Here we consider 7 crystals that contain iron and report their maximum atomic spin moment and formation energy, which were calculated at the PBE level with VASP. The column for mean atomic mass is derived from the chemical formula rather than from the calculations.

| crystal | max. spin moment of an atom (μB) | mean atomic mass (u) | formation energy (eV/atom) |
|---|---|---|---|
| FeMo2Ge2 (Pnnm) | 0.00 | 78.60 | 0.09 |
| ScFe3Ru3P4 (P-6m2) | 0.81 | 58.15 | -0.69 |
| CsRbFe4As4 (Cmmm) | 0.95 | 74.14 | -0.28 |
| LuAl8Fe4 (I4/mmm) | 1.43 | 47.25 | -0.43 |
| Cr2FeCoMo2B4 (P2/m) | 1.68 | 45.39 | -0.40 |
| Zr2CrFe3 (Amm2) | 1.87 | 67.00 | -0.20 |
| Sc2FeS4 (spinel) | 3.29 | 39.14 | -1.40 |

A higher formation energy generally goes along with a higher mean atomic mass in this set. An example of an exception is provided by Cr2FeCoMo2B4 and ScFe3Ru3P4. The formation energy is higher for Cr2FeCoMo2B4 (-0.40 eV/atom) than for ScFe3Ru3P4 (-0.69 eV/atom), but the mean atomic mass is lower for Cr2FeCoMo2B4, at 45.39 u against 58.15 u. Of all entries, FeMo2Ge2 shows the highest formation energy and Sc2FeS4 the lowest.